Maximum atomic spin moment and Fermi velocity of crystals that contain manganese

Unnamed-code calculations at the r2SCAN level were carried out for 12 crystals that contain manganese, and the resulting maximum atomic spin moment and Fermi velocity are tabulated below.

<table>
<tr><th>crystal</th><th>structure</th><th>max. spin moment of an atom (μB)</th><th>mean Fermi velocity (×10⁵ m/s)</th></tr>
<tr><td>VMnB2</td><td>Amm2</td><td>2.40</td><td>3.167</td></tr>
<tr><td>MnAlCo2</td><td>Heusler</td><td>2.92</td><td>1.817</td></tr>
<tr><td>MnAl</td><td>CsCl type</td><td>3.34</td><td>5.535</td></tr>
<tr><td>MnPdO2</td><td>R-3m</td><td>3.47</td><td>2.987</td></tr>
<tr><td>MnZn3</td><td>Cu3Au type</td><td>3.58</td><td>6.558</td></tr>
<tr><td>MnNi2Ge</td><td>Heusler</td><td>3.68</td><td>5.056</td></tr>
<tr><td>Mn3Fe</td><td>Cu3Au type</td><td>3.73</td><td>3.738</td></tr>
<tr><td>MnCoAuGe</td><td>F-43m</td><td>4.08</td><td>5.296</td></tr>
<tr><td>MnPt</td><td>CsCl type</td><td>4.10</td><td>7.440</td></tr>
<tr><td>MnPd2Ge</td><td>Heusler</td><td>4.11</td><td>7.130</td></tr>
<tr><td>MnPd3</td><td>Cu3Au type</td><td>4.18</td><td>4.027</td></tr>
<tr><td>MnPdSb</td><td>half-Heusler</td><td>4.19</td><td>8.619</td></tr>
</table>

The maximum atomic spin moment is mostly larger where the Fermi velocity is higher. An exception is formed by MnAl and Mn3Fe: the Fermi velocity of MnAl (5.535 ×10⁵ m/s) is higher than that of Mn3Fe (3.738 ×10⁵ m/s), yet its maximum atomic spin moment (3.34 μB) is smaller than that of Mn3Fe (3.73 μB).